## Crystals that contain gallium and their calculated net spin moment per atom and reflectance at 589 nm

We calculated the net spin moment per atom and reflectance at 589 nm of 6 crystals that contain gallium with r2SCAN as implemented in VASP 6.6.1, and the table that follows reports the values obtained.

| crystal | structure | net moment per atom (μB) | reflectance at 589 nm (%) |
|---|---|---|---|
| GaInCuO4 | R3m | 0.1 | 10.12 |
| ZnGa2In2CuO8 | Pm | 0.1 | 13.12 |
| PrGaO3 | cubic perovskite | 0.4 | 14.47 |
| NdGaO3 | cubic perovskite | 0.6 | 14.64 |
| GdGaO3 | cubic perovskite | 1.4 | 14.76 |
| Mn4Ga5Ni | P4/mmm | 1.1 | 49.66 |

Although the reflectance at 589 nm is almost identical for NdGaO3 (14.64 %) and GdGaO3 (14.76 %), their net spin moment per atom differs markedly, at 0.6 μB against 1.4 μB. A general tendency emerges from the data, in that a larger net spin moment per atom is usually found in crystals with a higher reflectance at 589 nm. An exception to the trend appears when Mn4Ga5Ni is compared with GdGaO3. The reflectance at 589 nm of Mn4Ga5Ni, 49.66 %, is higher than that of GdGaO3, 14.76 %, and still its net spin moment per atom is smaller, 1.1 μB against 1.4 μB.